18 crystals that contain strontium with their band gap and mean nearest-neighbour distance, calculated with r2SCAN in the unnamed code. Mean atomic mass: from the formula, not from the calculations.

| crystal | structure | band gap (eV) | mean nearest-neighbour distance (Å) | mean atomic mass (u) |
|---|---|---|---|---|
| Sr4Al3GaGe4 | P-6m2 | 0.0 | 2.790 | 66 |
| Sr2LiPt | Cm | 0.0 | 2.880 | 94 |
| SrSi2 | P4_132 | 0.0 | 2.682 | 48 |
| SrZrTi2O6 | P4/mmm | 0.0 | 2.068 | 37 |
| SrAl2SnO6 | P4/mmm | 0.0 | 1.986 | 36 |
| Ba2SrCaAg4Bi4 | C2/m | 0.0 | 3.065 | 139 |
| KSrZr2O6 | P4/mmm | 0.0 | 2.249 | 41 |
| Sr2Ti2As2OF2 | I4/mmm | 0.0 | 2.369 | 53 |
| Ba2SrPt3Sb3 | R32 | 0.0 | 2.930 | 146 |
| Sr2InCu3O7 | Pmmm | 0.0 | 2.028 | 46 |
| SrZnSn2O6 | P4/mmm | 1.0 | 2.163 | 49 |
| SrSn2PbO6 | Pmm2 | 2.1 | 2.154 | 63 |
| BaSrHfTiO6 | P4/nmm | 2.2 | 2.157 | 55 |
| Sr2TiSnO6 | P4/mmm | 2.3 | 2.127 | 44 |
| BaSrHfTiO6 | Pmm2 | 3.0 | 2.117 | 55 |
| BaSrZr2O6 | I-42m | 4.1 | 2.223 | 50 |
| Sr2ZrSnO6 | P4/mcc | 4.1 | 2.172 | 48 |
| SrHfO3 | cubic perovskite | 4.4 | 2.230 | 63 |

Where mean nearest-neighbour distance is larger, mean atomic mass is mostly higher as well. KSrZr2O6 and BaSrHfTiO6 (Pmm2) go against this. KSrZr2O6 has the larger mean nearest-neighbour distance (2.249 Å against 2.117 Å) but a lower mean atomic mass (41 u against 55 u). The largest mean nearest-neighbour distance belongs to Ba2SrCaAg4Bi4 at 3.065 Å, the smallest mean nearest-neighbour distance to SrAl2SnO6 at 1.986 Å.